The band gaps of crystals of space group R-3m

For this exercise, the band gaps of 9 crystals of space group R-3m were calculated with PBE0, using VASP, and collected in the table below. Before these calculations, the crystal structures had been relaxed with PBEsol. The column for mean atomic mass did not come from the calculations. It was worked out from the formula.

\begin{tabular}{lrr}
\hline
crystal & mean atomic mass (u) & band gap (eV) \\
\hline
ScAlN2 & 25.0 & 2.682 \\
KCoO2 & 32.5 & 4.766 \\
ScGaN2 & 35.7 & 3.385 \\
ZnNi3O4 & 38.2 & 4.555 \\
ScInN2 & 46.9 & 3.847 \\
MgZnSe2 & 61.9 & 1.958 \\
Ge2TeSe & 88.0 & 0.882 \\
YTlTe2 & 137.1 & 1.443 \\
Pb2TeSe & 155.2 & 1.429 \\
\hline
\end{tabular}

The table showed a tendency for the band gap to be smaller in crystals whose mean atomic mass was higher. For ZnNi3O4 compared with ScAlN2, the tendency was reversed. The mean atomic mass was 38.2 u against 25.0 u, while the band gap was 4.555 eV against 2.682 eV, so ZnNi3O4 had the higher mean atomic mass and still the larger band gap. The series ScAlN2 2.682 eV, ScGaN2 3.385 eV, ScInN2 3.847 eV replaced a single element by the next one down its group, and each replacement raised the band gap.